This table covers 14 crystals of four elements. Their Young's modulus and minimum optical phonon frequency were calculated with rev-vdW-DF2 using CP2K 2026.2.

| crystal | structure | Young's modulus (GPa) | min. optical phonon at Γ (cm⁻¹) |
|---|---|---|---|
| YAl2InN4 | P-42m | 145.8 | 133.2 |
| InBSbN | P3m1 | 108.4 | 64.4 |
| NbWMo2S8 | Pmm2 | 98.6 | 31.3 |
| TaPtSnS6 | P3m1 | 73.3 | 23.1 |
| ScNbBr2N2 | P-6m2 | 73.0 | 52.2 |
| SrCaAsCl | Pmmm | 66.5 | 50.8 |
| PtSnSe2S2 | P2/m | 63.0 | 92.4 |
| PtSnSe3S | C2/m | 59.7 | 30.2 |
| TiPtSe2S2 | P2/m | 54.7 | −195.5 |
| TaSnSe2S2 | Pm | 48.2 | 47.7 |
| HfSnTe2S2 | Imma | 44.4 | 33.6 |
| K2CuPCl6 | Fm-3m | 42.5 | −41.4 |
| Rb2Ca2BrCl5 | Cmmm | 35.6 | −47.7 |
| Rb2Ge2I3Cl3 | Pmmm | 30.5 | −147.8 |

In most cases, a crystal whose minimum optical phonon frequency is higher also has a higher Young's modulus. Against the trend, PtSnSe2S2 combines a higher minimum optical phonon frequency than NbWMo2S8 (92.4 cm⁻¹ versus 31.3 cm⁻¹) with a lower Young's modulus (63.0 GPa versus 98.6 GPa). Also at odds with the tendency is TaSnSe2S2 relative to TaPtSnS6. Its minimum optical phonon frequency (47.7 cm⁻¹) is higher than that of TaPtSnS6 (23.1 cm⁻¹), and still its Young's modulus (48.2 GPa) is lower than the value for TaPtSnS6 (73.3 GPa). Among the 3 crystals that contain nitrogen, the Young's modulus averages 109.1 GPa. The remaining crystals average 56.1 GPa. Between Rb2Ge2I3Cl3, at 30.5 GPa, and YAl2InN4, at 145.8 GPa, lie all other Young's moduli of the table.

Imaginary phonon frequencies appear in the table with a negative sign. If one is present, the structure is not stable in the form shown.